The table lists the distance to the site's neighbours and substitution energy of 16 point defects in crystals that contain selenium, calculated with PBE+D3(BJ) in VASP.

| crystal | crystal structure | defect | mean distance to neighbours (Å) | substitution energy (eV) |
|---|---|---|---|---|
| Pt3Se4S2 | P-3m1 | Al-doped, cell of 36 atoms | 2.53 | -1.1 |
| Bi2TeSe | P3m1 | S-doped, cell of 36 atoms | 2.81 | -0.3 |
| WMoSe2S2 | P-6m2 | V-doped, cell of 24 atoms | 2.47 | -0.2 |
| BiSbSe3 | R3m | Pb-doped, cell of 35 atoms | 3.03 | -0.1 |
| PtSnSe2S2 | P3m1 | Te-doped, cell of 24 atoms | 2.66 | 0.1 |
| Sb4Te5Se | R-3m | Zn-doped, cell of 30 atoms | 2.90 | 0.2 |
| Al4SeS3 | P3m1 | Cl-doped, cell of 32 atoms | 2.49 | 0.2 |
| TiSn2Se6 | P-3m1 | In-doped, cell of 36 atoms | 2.73 | 0.3 |
| ScSbTeSe2 | R3m | Br-doped, cell of 35 atoms | 3.07 | 0.4 |
| WSe2 | P6_3/mmc | Cl-doped, cell of 24 atoms | 2.50 | 1.0 |
| GaInTeSe | R3m | Bi-doped, +1% biaxial strain in the (0001) plane, cell of 28 atoms | 2.77 | 1.0 |
| MoSe2 | P6_3/mmc | P-doped, cell of 24 atoms | 2.40 | 1.2 |
| MoSeS | C2/m | Cl-doped, cell of 24 atoms | 2.49 | 1.3 |
| MoTeSe | P-3m1 | Bi-doped, cell of 24 atoms | 2.84 | 1.9 |
| Hf3Se2S4 | P-3m1 | P-doped, cell of 36 atoms | 2.56 | 2.1 |
| Zr2HfSeS5 | P3m1 | Bi-doped, cell of 36 atoms | 3.11 | 2.2 |

Bi-doped Zr2HfSeS5 has the highest substitution energy in the table, 2.2 eV, and Al-doped Pt3Se4S2 the lowest, -1.1 eV. The distance to the site's neighbours does not follow the substitution energy in any clear way.